What follows is a table of 13 crystals that contain tellurium. The mean nearest-neighbour distance and density in it were calculated at the PBEsol level with GPAW. The mean atomic mass isn't a calculated result. It follows directly from the chemical formula.

| crystal | structure | mean nearest-neighbour distance (Å) | mean atomic mass (u) | density (g/cm³) |
|---|---|---|---|---|
| Cu3SbTe4 | Fmm2 | 2.5698 | 103 | 6.3 |
| Zn2CdHgTe2Se2 | Pmm2 | 2.5636 | 107 | 6.4 |
| PbBi2Te4 | I-4m2 | 3.1021 | 162 | 7.7 |
| Cd5Te4S | R3m | 2.7134 | 110 | 5.8 |
| Li2SnTe3 | Cm | 2.7066 | 86 | 4.6 |
| GaAsTeS2 | Imm2 | 2.3745 | 67 | 4.2 |
| Zn4TeS3 | Cm | 2.3611 | 61 | 4.7 |
| Cs3TeH | Pm-3m | 3.1337 | 105 | 4.5 |
| Na2LiTe3 | Cmcm | 3.0430 | 73 | 4.1 |
| Hg3PtTeSe3 | P4/mmm | 2.7938 | 145 | 10.8 |
| Ge2Sn2TeSeS2 | Pm | 2.5772 | 82 | 5.6 |
| KLaSn2Te6 | P4/mmm | 3.1008 | 118 | 5.4 |
| Sr2WTeO8 | I-4 | 1.9334 | 51 | 5.9 |

There is a general tendency for the mean atomic mass to be higher when the mean nearest-neighbour distance is larger, but it is a tendency, not a strict rule. For Na2LiTe3 and Zn2CdHgTe2Se2, the mean nearest-neighbour distance is 3.0430 Å and 2.5636 Å, and the mean atomic mass is 73 u and 107 u. Here the crystal with the larger mean nearest-neighbour distance has the lower mean atomic mass, against the tendency. The mean nearest-neighbour distance hardly separates PbBi2Te4 (3.1021 Å) from Cs3TeH (3.1337 Å), but the mean atomic mass does: 162 u for the first and 105 u for the second.